**Bulk moduli of crystals of two elements**

For this part of the report, 19 crystals of two elements were calculated with B3LYP in the unnamed code, and their bulk moduli are given in the table. The column with the mean atomic mass was added from the formulas and was not an output of the calculations.

| crystal | structure | mean atomic mass (u) | bulk modulus (GPa) |
|---|---|---|---|
| LiI | rock salt | 66.92 | 18 |
| K2S | antifluorite | 36.75 | 18 |
| NaBr | rock salt | 51.45 | 19 |
| Na2Te | antifluorite | 57.86 | 19 |
| Na2S | antifluorite | 26.01 | 29 |
| Li2S | antifluorite | 15.31 | 41 |
| SrF2 | fluorite | 41.87 | 68 |
| PbF2 | fluorite | 81.73 | 68 |
| HgF2 | fluorite | 79.53 | 94 |
| CuZn | CsCl type | 64.46 | 96 |
| AuAl2 | fluorite | 83.64 | 100 |
| PdIn | CsCl type | 110.62 | 104 |
| PtAl2 | fluorite | 83.01 | 127 |
| InN | zinc blende | 64.41 | 130 |
| CoGa | CsCl type | 64.33 | 180 |
| CoAl | CsCl type | 42.96 | 189 |
| TiCo | CsCl type | 53.40 | 191 |
| Be2C | antifluorite | 10.01 | 208 |
| ZrN | rock salt | 52.62 | 253 |

The bulk modulus decreased steadily along the series Li2S 41 GPa, Na2S 29 GPa, K2S 18 GPa, in which one element moved down its group. Sorting the crystals by bulk modulus did not bring them into any recognisable order of mean atomic mass. The 3 crystals that contain cobalt had a mean bulk modulus of 187 GPa, while the mean for the remaining crystals was 87 GPa.